The following table holds calculated values of the defect formation energy and outward shift of the neighbours for 11 point defects in crystals that contain boron. The calculations were done with PBE in GPAW 26.7.0.

\begin{tabular}{lrrrr}
\hline
crystal & crystal structure & defect & defect formation energy (eV) & mean outward shift of neighbours (Å) \\
\hline
B2PN & R3m & P-on-B antisite (next to 3 N and 1 P), cell of 28 atoms & 2.31 & 0.3 \\
MoB4 & Immm & B vacancy, cell of 24 atoms & 2.56 & 0.1 \\
BPO4 & I-4 & B vacancy, cell of 29 atoms & 11.17 & 0.1 \\
AlBP2 & Pm & P-on-Al antisite (site 3 of 3), cell of 24 atoms & 2.02 & 0.0 \\
Al3B3AsP5 & Pmm2 & P-on-Al antisite (next to 4 P), cell of 24 atoms & 2.54 & 0.0 \\
ScTaB4 & Pmmm & Sc vacancy, −1.5\% biaxial strain in the (001) plane, cell of 23 atoms & 4.48 & 0.0 \\
ScRh3B & Pm-3m & Rh-on-Sc antisite, cell of 40 atoms & 5.25 & -0.1 \\
B6As & R-3m & B-on-As antisite, cell of 28 atoms & 3.92 & -0.1 \\
AlB2P3 & P3m1 & B-on-P antisite (next to 4 B), cell of 24 atoms & 2.80 & -0.1 \\
BAs & wurtzite & B-on-As antisite, cell of 36 atoms & 2.37 & -0.2 \\
Al4BAs5 & R3m & Al vacancy (site 4 of 4), cell of 29 atoms & 3.41 & -0.3 \\
\hline
\end{tabular}

The defect formation energy ranges from 2.02 eV for the P-on-Al antisite in AlBP2 to 11.17 eV for the B vacancy in BPO4. In this table, the outward shift of the neighbours does not follow the defect formation energy in any clear way.

Neutral defects were assumed throughout, with energies referred to exchange of atoms with the pure elements.